Comparing ionisation energy, effective electron mass and mean nearest-neighbour distance in sheets that contain sulfur

The table below lists the ionisation energy, effective electron mass and mean nearest-neighbour distance of 7 sheets that contain sulfur. All values were calculated with PBEsol in VASP.

```
crystal    ionisation energy (eV)  electron mass (mₑ)  mean nearest-neighbour distance (Å)
As4SeS5                       5.6               0.800                                2.280
NbS2Cl2                       5.6               1.139                                2.313
W3Se2S4                       5.5               0.305                                2.425
GaInSeS                       5.8               0.198                                2.494
ZrSn2Se5S                     5.9               0.482                                2.637
Ge2Bi2S5                      5.7               0.151                                2.697
Bi4Sb2S9                      5.9               0.146                                2.713
```

The ionisation energy and the mean nearest-neighbour distance tend to go together here. In most cases, a crystal whose ionisation energy is higher also has a mean nearest-neighbour distance that is larger, although there can be exceptions. One exception is given by As4SeS5 and W3Se2S4, with values of ionisation energy of 5.6 eV and 5.5 eV and values of mean nearest-neighbour distance of 2.280 Å and 2.425 Å. Here the crystal with the higher ionisation energy, As4SeS5, has the smaller mean nearest-neighbour distance.